## Computed density and volume per atom of crystals that contain tin

Calculated density and volume per atom for 7 crystals that contain tin are given in the table. The calculations used SevenNet-l3i5 as implemented in SevenNet 0.13.0. The mean atomic mass is not a result of the calculations. It follows directly from the formula.

<table>
<tr><th>crystal</th><th>structure</th><th>density (g/cm³)</th><th>mean atomic mass (u)</th><th>volume per atom (Å³)</th></tr>
<tr><td>HfWGeSnO8</td><td>Imm2</td><td>8.0</td><td>56.8</td><td>11.9</td></tr>
<tr><td>MgSn2TeO6</td><td>Fm-3m</td><td>6.3</td><td>48.5</td><td>12.8</td></tr>
<tr><td>ZnCdSnO4</td><td>Imma</td><td>6.4</td><td>51.5</td><td>13.3</td></tr>
<tr><td>TiTaSn2O6</td><td>Pmm2</td><td>7.0</td><td>56.2</td><td>13.3</td></tr>
<tr><td>Fe2PtSn</td><td>F-43m</td><td>11.8</td><td>106.4</td><td>15.0</td></tr>
<tr><td>BaTiSnPbO6</td><td>Imm2</td><td>6.5</td><td>60.7</td><td>15.4</td></tr>
<tr><td>CuAuSn2</td><td>P-3m1</td><td>9.6</td><td>124.5</td><td>21.4</td></tr>
</table>

The highest density in the table belongs to Fe2PtSn (11.8 g/cm³), and the lowest to MgSn2TeO6 (6.3 g/cm³). Crystals with a higher mean atomic mass tend to have a higher density as well, although the trend is not strict. An exception is BaTiSnPbO6: its mean atomic mass (60.7 u) is higher than that of HfWGeSnO8 (56.8 u), yet its density (6.5 g/cm³) is lower than that of HfWGeSnO8 (8.0 g/cm³). The lower density of BaTiSnPbO6 follows entirely from the space its atoms occupy. Its volume per atom is 15.4 Å³, against 11.9 Å³ for HfWGeSnO8, and this more than compensates for the higher mean atomic mass, density being mean atomic mass divided by volume per atom.